optB86b-vdW calculations in VASP gave the electron affinity, ionisation energy and band gap listed here for 9 films with (11-20) faces. The geometries come from an earlier relaxation with PBEsol.

```
crystal         crystal structure             film  electron affinity (eV)  ionisation energy (eV)  band gap (eV)
GaInAsN(11-20)               P3m1            7.5 Å                     4.6                     5.2           0.55
LiGaTe2(11-20)                R3m            8.7 Å                     4.4                     5.4           1.03
Ge2TeS(11-20)                 R3m            6.0 Å                     4.3                     4.9           0.52
AlTlAsP(11-20)               P3m1            8.2 Å                     4.3                     5.3           0.98
MgCd2S3(11-20)               P3m1            6.1 Å                     4.0                     6.1           2.14
SiGeSn2(11-20)                R3m  6.4 Å, H-capped                     3.6                     4.8           1.20
CaCuP(11-20)             P6_3/mmc            8.0 Å                     3.1                     3.8           0.72
BaCaS2(11-20)                R-3m            8.5 Å                     2.1                     4.3           2.15
Ba2SO(11-20)                 R-3m            8.3 Å                     2.0                     4.0           1.97
```

The ionisation energy ranges from 3.8 eV for CaCuP(11-20) to 6.1 eV for MgCd2S3(11-20). Broadly, ionisation energy and electron affinity rise together, so a higher ionisation energy usually means a larger electron affinity. MgCd2S3(11-20) goes against this: its ionisation energy is higher than that of GaInAsN(11-20) (6.1 eV against 5.2 eV), yet its electron affinity is smaller (4.0 eV against 4.6 eV).